For a first look at sheets that contain bismuth, the table shows the mean nearest-neighbour distance, interlayer binding energy and minimum direct gap of 7 of them, as calculated with rev-vdW-DF2 in VASP 6.6.1.

| crystal | form | mean nearest-neighbour distance (Å) | binding energy of the two layers (J/m²) | minimum direct gap (eV) |
|---|---|---|---|---|
| SnBiSbTe4 | parallel, Te over a deeper Te | 3.0981 | 0.346 | 0.4 |
| Bi2Te2Se | parallel, Te over Te | 3.0393 | 0.345 | 0.6 |
| GeBi2Te4 | parallel, Te over a deeper Te | 3.0349 | 0.335 | 0.6 |
| BiSbSe3 | turned 180°, Se over a deeper Se | 2.8781 | 0.319 | 0.5 |
| Ge2BiSbSe5 | parallel, Se over Sb | 2.8239 | 0.287 | 0.4 |
| Bi2S3 | parallel, S over S | 2.7884 | 0.163 | 1.1 |
| SnBiSbS4 | turned 180°, S over a deeper S | 2.7838 | 0.296 | 0.6 |

The largest mean nearest-neighbour distance belongs to SnBiSbTe4 (3.0981 Å), and the smallest to SnBiSbS4 (2.7838 Å). As a general tendency, the interlayer binding energy is higher where the mean nearest-neighbour distance is larger. The trend is not followed by Ge2BiSbSe5 and SnBiSbS4. The mean nearest-neighbour distance of Ge2BiSbSe5 is larger (2.8239 Å, against 2.7838 Å for SnBiSbS4), while the interlayer binding energy of Ge2BiSbSe5, at 0.287 J/m², is lower than the 0.296 J/m² of SnBiSbS4. The mean nearest-neighbour distance is almost equal for Bi2S3 (2.7884 Å) and SnBiSbS4 (2.7838 Å). Their interlayer binding energy, however, differs clearly, with 0.163 J/m² for Bi2S3 and 0.296 J/m² for SnBiSbS4.